LDA calculations performed in the unnamed code provide the surface energy and mean nearest-neighbour distance of the 7 films with (010) faces collected here.

| crystal | crystal structure | film | surface energy (J/m²) | mean nearest-neighbour distance (Å) |
|---|---|---|---|---|
| Cu2SnS3(010) | Cc | 11.3 Å | 0.628 | 2.251 |
| NiPdGe2(010) | Pmc2_1 | 5.9 Å | 1.835 | 2.384 |
| FeCoNi(010) | Imm2 | 8.7 Å | 3.063 | 2.397 |
| ZnCd2Te2Se(010) | Imm2 | 4.3 Å | 0.349 | 2.559 |
| ZnHg2Te3(010) | Imm2 | 13.3 Å | 0.269 | 2.649 |
| NiAuSn8(010) | C222 | 11.4 Å | 0.499 | 2.657 |
| CsK4(010) | C2/m | 14.7 Å | 0.112 | 4.374 |

A larger mean nearest-neighbour distance is, for most entries, accompanied by a lower surface energy. One exception concerns FeCoNi(010) and Cu2SnS3(010). The mean nearest-neighbour distance is larger for FeCoNi(010) (2.397 Å) than for Cu2SnS3(010) (2.251 Å), whereas the surface energy is higher for FeCoNi(010) (3.063 J/m²) than for Cu2SnS3(010) (0.628 J/m²).